The table below lists the mean nearest-neighbour distance and density of states near the Fermi level of 13 films that contain tin, calculated with PBE in CP2K.

```
crystal	crystal structure	film	mean nearest-neighbour distance (Å)	DOS within 0.2 eV of the Fermi level (states/eV per atom)
SnPb2Bi3(010)	–	13 Å, Sn at the surface	3.26	0.50
Ni3Sn4(001)	C2/m	10.2 Å	2.60	0.66
Ag3Sn(100)	Pmmn	4.9 Å	2.99	0.57
Cu2Au2SnSb(001)	–	13 Å, Sb at the surface	2.73	0.35
AlNi2Sn(001)	–	10 Å, Sn at the surface	2.49	0.56
Cu2Au2SnPb(001)	–	13 Å, Pb at the surface	2.75	0.41
CuAg2Sn(010)	P2_1/m	4.6 Å	2.75	0.48
SnP(001)	rock salt	5.6 Å	2.70	0.39
LaPdRuSn2(100)	I-4m2	8.9 Å	2.70	0.73
Pd3SiSn2(100)	–	9 Å, Si at the surface	2.59	0.45
HfSnSe4(001)	I4_1/a	13.7 Å	2.67	0.38
SnBi(0001)	–	8 Å, Sn at the surface	3.01	0.84
Ir2SnO6(001)	–	10 Å, Sn at the surface	1.97	0.58
```

Of the crystals in the table, SnPb2Bi3(010) has the largest mean nearest-neighbour distance, at 3.26 Å, and Ir2SnO6(001) has the smallest, at 1.97 Å. Across these crystals, knowing the density of states near the Fermi level says little about the mean nearest-neighbour distance. The crystals Ag3Sn(100) and Ir2SnO6(001) have nearly the same density of states near the Fermi level, 0.57 states/eV per atom and 0.58 states/eV per atom, but their mean nearest-neighbour distance differs clearly, at 2.99 Å and 1.97 Å.